**Minimum direct gap and mean nearest-neighbour distance for a set of crystals that contain niobium**

Calculations with r2SCAN+rVV10 in the unnamed plane-wave code were carried out for 17 crystals that contain niobium, and the resulting minimum direct gap and mean nearest-neighbour distance are collected in the table. The mean atomic mass in the table is not a result of the calculations but follows directly from the formula.

```
crystal                 minimum direct gap (eV)  mean atomic mass (u)  mean nearest-neighbour distance (Å)
Nb6PbO16 (Amm2)                            2.69                 44.37                               1.9653
Ba2YNbO6 (Fm-3m)                           3.54                 55.25                               2.2134
LiNbO3 (C2/m)                              4.00                 29.57                               1.9736
Na2TaNbO6 (R-3)                            2.88                 41.58                               2.0545
LuNbO4 (C2/m)                              4.01                 55.31                               1.9572
Ba4TaNbAl2O12 (I4/mmm)                     0.94                 53.46                               2.1280
Ba2NbBiO6 (Amm2)                           0.92                 67.25                               2.1384
Nb2S5 (Pmmn)                               1.09                 49.44                               2.2583
NbI2O (C2)                                 1.07                 90.68                               2.3370
LiNbO3 (R3c)                               4.08                 29.57                               1.9097
YNbO4 (C2/m)                               4.35                 40.97                               1.9667
NbAlO4 (C2/m)                              4.27                 30.65                               1.8556
NaLiNb2Br12 (Pc)                           1.70                 73.41                               2.5472
Li2Nb2PbO7 (I4/mmm)                        2.65                 43.24                               2.0307
Nb2O5 (P2/m)                               2.98                 37.97                               1.9183
Ca4TaNbAl2O12 (I4/mmm)                     1.73                 34.01                               2.0300
BaNb6O16 (Amm2)                            2.89                 41.34                               1.9685
```

Mean nearest-neighbour distance and minimum direct gap run roughly against each other: the crystals with a larger mean nearest-neighbour distance mostly have a smaller minimum direct gap. Exceptions exist, such as Ba2YNbO6 compared with Ca4TaNbAl2O12. The mean nearest-neighbour distance of Ba2YNbO6 (2.2134 Å) is larger than that of Ca4TaNbAl2O12 (2.0300 Å), but its minimum direct gap (3.54 eV) is larger than 1.73 eV. The same is seen when NaLiNb2Br12 is compared with Ba2NbBiO6. Although the mean nearest-neighbour distance of NaLiNb2Br12 is larger (2.5472 Å vs. 2.1384 Å), the minimum direct gap of NaLiNb2Br12 is larger, at 1.70 eV compared with 0.92 eV for Ba2NbBiO6. In terms of minimum direct gap, YNbO4 comes out on top with 4.35 eV, and Ba2NbBiO6 at the bottom with 0.92 eV.